Transverse speed of sound and Young's modulus in crystals that contain selenium

The table lists transverse speed of sound and Young's modulus for 15 crystals that contain selenium. All values were calculated with MACE-MPA-0 in MACE 0.3.16.

| crystal | structure | transverse speed of sound (km/s) | Young's modulus (GPa) |
|---|---|---|---|
| Zr4SeC2S | P-6m2 | 3.917 | 247.11 |
| Ge4Te3Se | P4/mmm | 2.287 | 78.43 |
| MgZn3Se4 | Cm | 2.189 | 57.13 |
| Mn2TeSe | P-6m2 | 1.996 | 61.28 |
| MgCd2SeS2 | P3m1 | 1.919 | 40.88 |
| Mn2BeSeS2 | P3m1 | 1.915 | 35.78 |
| Zn2HgSeS2 | P3m1 | 1.913 | 54.72 |
| AlInSe3 | R32 | 1.871 | 50.74 |
| ScTlTeSe | R3m | 1.773 | 50.67 |
| Mg3Hg2Se5 | I-4m2 | 1.754 | 41.22 |
| Pb2SeS | R-3m | 1.726 | 58.37 |
| Pd4Te7Se | R3 | 1.681 | 59.26 |
| ZnHg3Se4 | Cm | 1.401 | 37.32 |
| VTl3Se3S | R3m | 1.177 | 24.53 |
| AlAuSe2 | P3m1 | 1.087 | 20.95 |

Sorting by Young's modulus brings out a trend. A higher Young's modulus generally means a higher transverse speed of sound. Pd4Te7Se and MgCd2SeS2 go against this. Pd4Te7Se has the higher Young's modulus (59.26 GPa against 40.88 GPa), yet its transverse speed of sound is lower: 1.681 km/s against 1.919 km/s. Likewise, Pb2SeS does not follow the rule when set against Mn2BeSeS2. Its Young's modulus is higher (58.37 GPa against 35.78 GPa), but its transverse speed of sound is lower (1.726 km/s against 1.915 km/s).